Here we list 11 antimony-doped crystals together with their distance to the site's neighbours and maximum atomic spin moment. The values are results of PBE calculations that we run in the unnamed plane-wave code.

\begin{tabular}{lrrrr}
\hline
crystal & crystal structure & defect & mean distance to neighbours (Å) & max. spin moment of an atom (μB) \\
\hline
VMnB2O6 & R-3 & Sb-doped, cell of 40 atoms & 2.018 & 4.09 \\
FeCu2GeS4 & I-42m & Sb-doped, cell of 32 atoms & 2.550 & 2.97 \\
ZnCr2S4 & spinel & Sb-doped, cell of 28 atoms & 2.617 & 2.72 \\
CrMoCN & P3m1 & Sb-doped, cell of 36 atoms & 2.334 & 1.15 \\
CeCu2Ge2 & I4/mmm & Sb-doped, cell of 25 atoms & 2.647 & 0.72 \\
MgZnCd4Te6 & Cm & Sb-doped, cell of 36 atoms & 3.095 & 0.31 \\
Ba2YInTe5 & Cmc2\_1 & Sb-doped, cell of 36 atoms & 3.093 & 0.31 \\
MgCdSe2 & P3m1 & Sb-doped, cell of 36 atoms & 2.789 & 0.21 \\
HfSn3S8 & R-3m & Sb-doped, cell of 48 atoms & 2.940 & 0.18 \\
CdSnF6 & R-3 & Sb-doped, +3\% biaxial strain in the (0001) plane, cell of 32 atoms & 2.044 & 0.14 \\
TiSe2O6 & P2\_1/c & Sb-doped, cell of 36 atoms & 2.157 & 0.14 \\
\hline
\end{tabular}

Sb-doped MgZnCd4Te6 shows the largest distance to the site's neighbours in the table, at 3.095 Å, while Sb-doped VMnB2O6 has the smallest, at 2.018 Å. The distance to the site's neighbours does not follow the maximum atomic spin moment in any clear way here.